# Density of states near the Fermi level and work function of films with (100) faces that contain nickel

Listed are 10 films with (100) faces that contain nickel with their density of states near the Fermi level and work function, as calculated with LDA in CP2K 2026.2. The underlying structures come from a prior relaxation with PBE.

```
crystal	crystal structure	film	DOS within 0.2 eV of the Fermi level (states/eV per atom)	work function (eV)
FeNi6(100)	C2/m	4.1 Å	1.612	4.9
FeNi(100)	C2/m	8.2 Å	1.099	4.9
Co2NiSi6(100)	Immm	5.7 Å	0.507	5.1
TiNiSi(100)	Pnma	9.2 Å	0.720	4.8
GaNi2Bi(100)	Pmn2_1	8.1 Å	0.688	4.6
LaNi2P2(100)	I4/mmm	4.0 Å	0.581	3.8
NiCuAgSn(100)	Pmn2_1	8.9 Å	0.498	4.8
CoNiSi4(100)	Pmmn	7.6 Å	0.432	5.1
VCoNiSi6(100)	I4mm	7.2 Å	0.477	4.8
CoNiSiGe(100)	P2_1	9.2 Å	0.629	4.7
```

Across these crystals, the density of states near the Fermi level gives no clear indication of the work function.